# Density of states near the Fermi level, Fermi velocity and volume per atom of crystals of three elements

What follows is a table of 12 crystals of three elements with their density of states near the Fermi level, Fermi velocity and volume per atom. None of the values is measured. All were calculated at the SCAN level using GPAW.

| crystal | structure | DOS within 0.2 eV of the Fermi level (states/eV per atom) | mean Fermi velocity (×10⁵ m/s) | volume per atom (Å³) |
|---|---|---|---|---|
| Al2NiCu | P3m1 | 0.40 | 5.82 | 13.06 |
| Ti2CuPt | P4mm | 0.65 | 3.58 | 14.81 |
| InCu2Au | F-43m | 0.26 | 13.17 | 15.34 |
| Ti2CuAu | P4mm | 0.53 | 4.02 | 15.35 |
| Cu2AuSn | F-43m | 0.21 | 12.34 | 15.70 |
| LiAg2Ge | Heusler | 0.23 | 11.21 | 15.81 |
| HfMoP2 | P-3m1 | 0.37 | 4.02 | 15.86 |
| Cu2AuBi | F-43m | 0.46 | 6.41 | 17.54 |
| LiLu2Pt | Heusler | 0.69 | 3.26 | 19.49 |
| LiMgSn | half-Heusler | 0.41 | 8.77 | 21.60 |
| GaAuTe2 | R-3m | 0.46 | 9.59 | 23.59 |
| LiGaTe2 | R-3m | 0.29 | 4.63 | 24.56 |

Of all the crystals listed, InCu2Au has the highest Fermi velocity (13.17 ×10⁵ m/s) and LiLu2Pt the lowest (3.26 ×10⁵ m/s). There is an inverse tendency here: a higher Fermi velocity usually comes with a lower density of states near the Fermi level. GaAuTe2 does not fit this tendency: its Fermi velocity is higher than that of LiGaTe2 (9.59 ×10⁵ m/s against 4.63 ×10⁵ m/s), yet its density of states near the Fermi level is higher (0.46 states/eV per atom against 0.29 states/eV per atom). Among the crystals, 5 contain gold. Their mean Fermi velocity is 9.11 ×10⁵ m/s, whereas that of the others is 5.90 ×10⁵ m/s.